Listed here are 11 films with (100) faces that contain tellurium with their density of states near the Fermi level, work function and surface energy. All values were calculated with PBEsol in GPAW.

```
crystal,crystal structure,film,DOS within 0.2 eV of the Fermi level (states/eV per atom),work function (eV),surface energy (J/m²)
AuBiTe4(100),P2/m,5.9 Å,0.79,4.958,0.364
Rh3Te2(100),Cmcm,3.7 Å,0.77,4.552,0.703
Tl2SnPbTe4(100),C2/m,7.4 Å,0.72,4.371,0.351
ZrMoTe8(100),P422,12.9 Å,0.65,4.792,0.244
ZrWTe8(100),P422,13.0 Å,0.59,4.781,0.223
HfWTe8(100),P422,13.0 Å,0.58,4.763,0.220
Pd2TeSe3(100),P2_1,18.9 Å,0.51,4.725,0.373
TlCu2Te2(100),I4/mmm,3.9 Å,0.47,4.980,0.324
RbMnTe2(100),I-4m2,8.6 Å,0.40,3.997,0.254
Au2SnTe3(100),Imm2,4.6 Å,0.32,4.805,0.240
CuBiTeO(100),P4/nmm,4.0 Å,0.13,3.789,0.382
```

For density of states near the Fermi level, the extremes are AuBiTe4(100) with 0.79 states/eV per atom and CuBiTeO(100) with 0.13 states/eV per atom. In this set of crystals, the density of states near the Fermi level does not follow the work function in any clear way. With almost equal work function, 4.792 eV for ZrMoTe8(100) and 4.805 eV for Au2SnTe3(100), the two differ clearly in density of states near the Fermi level: 0.65 states/eV per atom against 0.32 states/eV per atom.